All the values in the table below come from calculations, not measurements: PET-OMat-S in UPET 0.3.1 was used to work out the shear modulus and elastic constant C11 of 15 crystals with the rock-salt structure.

| crystal | shear modulus (GPa) | C11 (GPa) |
|---|---|---|
| TaN | 73.56 | 599.51 |
| HfC | 168.38 | 490.83 |
| HfAs | 50.05 | 301.62 |
| ZrAs | 43.99 | 278.09 |
| SnP | 40.96 | 148.66 |
| AlS | 18.46 | 146.58 |
| MgSe | 42.01 | 118.02 |
| SnSe | 22.52 | 116.81 |
| LaBi | 22.64 | 111.03 |
| CdSe | 30.07 | 107.49 |
| RbF | 13.55 | 49.81 |
| NaCl | 14.73 | 46.78 |
| TlCl | 7.04 | 38.30 |
| TlBr | 6.34 | 34.28 |
| TlI | 5.69 | 32.35 |

The shear modulus ranges from 5.69 GPa for TlI up to 168.38 GPa for HfC. In most cases, a crystal whose shear modulus is higher also has a higher elastic constant C11. Not every pair follows this. The elastic constant C11 of CdSe (107.49 GPa) is lower than that of AlS (146.58 GPa), even though CdSe has a higher shear modulus, 30.07 GPa against 18.46 GPa. Among the crystals in the table, 3 contain thallium. Their mean shear modulus is 6.36 GPa, whereas the mean for the others is 45.08 GPa.